**Crystals that contain strontium and their mean nearest-neighbour distance, density and formation energy**

So what's in the table: 14 crystals that contain strontium, with mean nearest-neighbour distance, density and formation energy for each, worked out using PBE in VASP 6.6.1.

```
crystal         structure  mean nearest-neighbour distance (Å)  density (g/cm³)  formation energy (eV/atom)
SrNi2As2           I4/mmm                                 2.56            6.416                      -0.670
BaSrBi2Sb2             Cm                                 3.27            6.547                      -0.559
Sr2MnCoO6           Fm-3m                                 2.08            5.617                      -1.966
SrCaZrTiO6            I-4                                 2.10            4.705                      -3.211
Sr3Hf2NbO9         P4/mmm                                 2.22            6.811                      -3.188
Sr2Pd4SbAs2P         P4mm                                 2.70            7.241                      -0.762
SrCaHfTiO6          F-43m                                 2.14            5.771                      -3.219
CsSrI2Cl               Pm                                 3.20            3.489                      -1.953
BaSrAl8              C2/m                                 2.84            3.165                      -0.232
Sr2HfSnO6          P4/mbm                                 2.19            6.825                      -2.815
BaSr3Sc2Nb2O12       P4mm                                 2.16            5.212                      -3.081
BaSrTi2Se6         P4/mmm                                 2.73            5.114                      -1.354
BaSrMg4P4           P-3m1                                 2.75            3.037                      -0.966
BaSrScNbO6         P4/nmm                                 2.17            5.427                      -3.075
```

Roughly speaking, crystals with a higher formation energy tend to have a larger mean nearest-neighbour distance too. It doesn't hold for SrNi2As2 compared with CsSrI2Cl. Its formation energy is higher (-0.670 eV/atom against -1.953 eV/atom), yet its mean nearest-neighbour distance, at 2.56 Å, is smaller than that of CsSrI2Cl, at 3.20 Å.

The formation energy of Sr2MnCoO6 is -1.966 eV/atom, that of CsSrI2Cl is -1.953 eV/atom, so hardly any difference. Their mean nearest-neighbour distance, though, is 2.08 Å versus 3.20 Å. Take the 7 crystals that contain oxygen: mean formation energy -2.936 eV/atom. The others: mean formation energy -0.928 eV/atom.